Listed below are 13 crystals of three elements with their cohesive energies, as obtained from Hartree-Fock calculations in VASP. Relaxed structures from r2SCAN served as input for the calculations reported here. Unlike the other columns, the mean atomic mass is determined by the composition alone and does not come from the calculations.

```
crystal	structure	cohesive energy (eV/atom)	mean atomic mass (u)
TeSO6	R-3	0.702	32.0
SnSeS	I2_12_12_1	1.748	76.6
MgAs2O6	C2/m	2.103	30.0
Al3InP4	Amm2	2.428	40.0
CdCN2	R-3m	2.540	38.1
Sr3PbO4	Pm-3m	2.862	66.8
MgZnO2	P-4m2	2.902	30.4
Al3InN4	P-43m	3.192	31.5
ZnSiO3	R3c	3.279	28.3
Be4S3O	P-43m	3.425	18.5
AlCuO2	R-3m	3.495	30.6
MgBeC4	Cmmm	3.770	13.6
Si4GeC5	P3m1	4.244	24.5
```

At the upper end of the range of cohesive energy lies Si4GeC5 with 4.244 eV/atom. At the lower end lies TeSO6 with 0.702 eV/atom. In general, a higher mean atomic mass goes with a lower cohesive energy in this table, although the relation does not hold for every pair. An exception to this tendency is Sr3PbO4: its mean atomic mass is higher than that of TeSO6 (66.8 u against 32.0 u), yet its cohesive energy is higher (2.862 eV/atom against 0.702 eV/atom). The 3 crystals that contain sulfur have a mean cohesive energy of 1.958 eV/atom, the remaining ones a mean of 3.082 eV/atom. TeSO6 and Al3InN4 have nearly the same mean atomic mass (32.0 u and 31.5 u), but clearly different values of the cohesive energy (0.702 eV/atom and 3.192 eV/atom).